For 15 films that contain vanadium, the ionisation energy, surface energy, electron affinity and mean nearest-neighbour distance were calculated with the unnamed code at the r2SCAN level and are given in the table.

| crystal | crystal structure | film | ionisation energy (eV) | surface energy (J/m²) | electron affinity (eV) | mean nearest-neighbour distance (Å) |
|---|---|---|---|---|---|---|
| Na3VO4(100) | I-42m | 5.0 Å | 4.8 | 0.765 | 1.42 | 1.88 |
| Ca2VN3(001) | C2/c | 5.7 Å | 4.4 | 1.214 | 2.51 | 1.95 |
| YVO4(101) | I4_1/a | 13.7 Å | 6.2 | 1.101 | 2.82 | 1.80 |
| MgVO3(010) | Cmcm | 5.1 Å | 5.1 | 0.882 | 3.24 | 1.81 |
| BiVO4(101) | I4_1/a | 9.3 Å | 6.4 | 0.401 | 3.48 | 1.79 |
| VSbO4(100) | I-4m2 | 3.9 Å | 7.0 | 0.026 | 4.36 | 1.79 |
| V2Mn2O7(010) | C2/m | 8.5 Å | 5.3 | 0.749 | 4.41 | 1.77 |
| V2Cd2O7(110) | C2/m | 11.1 Å | 7.5 | 0.531 | 4.42 | 1.80 |
| VCoSi(110) | half-Heusler | 11.5 Å | 4.5 | 2.959 | 4.43 | 2.27 |
| LuVO4(110) | I4_1/amd | 5.0 Å | 7.9 | 0.930 | 4.49 | 1.79 |
| Mg2V2O7(110) | C2/m | 5.0 Å | 7.8 | 0.669 | 4.66 | 1.76 |
| TaVO5(100) | Pmn2_1 | 9.4 Å | 6.8 | 0.729 | 4.90 | 1.75 |
| NbVO5(010) | Cm | 7.4 Å | 7.3 | 0.516 | 4.96 | 1.73 |
| HfVO4(010) | Cmmm | 6.6 Å | 5.4 | 0.746 | 5.23 | 1.90 |
| V2O5(100) | Pmmn | 5.3 Å | 8.7 | 0.357 | 5.84 | 1.66 |

Crystals with a larger mean nearest-neighbour distance mostly also have a higher surface energy. This does not hold for BiVO4(101) and TaVO5(100): BiVO4(101) has the larger mean nearest-neighbour distance of the two, 1.79 Å compared with 1.75 Å, while its surface energy of 0.401 J/m² is lower than the 0.729 J/m² of TaVO5(100). The same kind of exception occurs for V2Cd2O7(110) and V2Mn2O7(010). Although V2Cd2O7(110) has the larger mean nearest-neighbour distance of the two (1.80 Å against 1.77 Å), its surface energy is lower: 0.531 J/m² against 0.749 J/m². The highest surface energy in the table is that of VCoSi(110), 2.959 J/m², and the lowest is that of VSbO4(100), 0.026 J/m².